## Results for crystals of space group P-6m2 that contain gold: density and mean nearest-neighbour distance

The table below holds the density and mean nearest-neighbour distance of 11 crystals of space group P-6m2 that contain gold, obtained from PET-OMAD-S calculations performed in UPET 0.3.1.

```
crystal     density (g/cm³)  mean nearest-neighbour distance (Å)
Mg4AuAs3               4.99                                2.692
Y2AuP3                 6.27                                2.697
KIn6Au4               10.05                                2.872
Mg2AlGaAu4            10.94                                2.691
InAu2Sn               11.81                                2.797
Au2SnBi               12.56                                2.825
Ag3Au3Sn2             13.06                                2.925
InAg3Au3Sn            13.19                                2.907
In2Ag3Au3             13.35                                2.907
HfGaAu                13.95                                2.649
ZnAu3                 16.75                                2.725
```

Among these crystals, the density of ZnAu3 is highest, at 16.75 g/cm³. That of Mg4AuAs3 is lowest, at 4.99 g/cm³. No consistent trend connects the density with the mean nearest-neighbour distance here.